We look at the densities of states near the Fermi level of 6 crystals of the NiAs type. The numbers are calculated, not measured. The method is RPBE, and the program is PySCF. Before these calculations, all structures had been relaxed with PBEsol. The mean atomic mass follows from the formula, not from the calculations.

| crystal | mean atomic mass (u) | DOS within 0.2 eV of the Fermi level (states/eV per atom) |
|---|---|---|
| BiSb | 165 | 0.412 |
| AuSn | 158 | 0.315 |
| MoSb | 109 | 0.614 |
| MnSb | 88 | 0.546 |
| CrSb | 87 | 0.500 |
| SnC | 65 | 0.313 |

The mean atomic mass does not follow the density of states near the Fermi level in any clear way. Neither rises nor falls with the other. The range of the density of states near the Fermi level runs from 0.313 states/eV per atom for SnC to 0.614 states/eV per atom for MoSb. For AuSn and SnC, the density of states near the Fermi level nearly matches, at 0.315 states/eV per atom and 0.313 states/eV per atom. The mean atomic mass clearly does not, at 158 u and 65 u.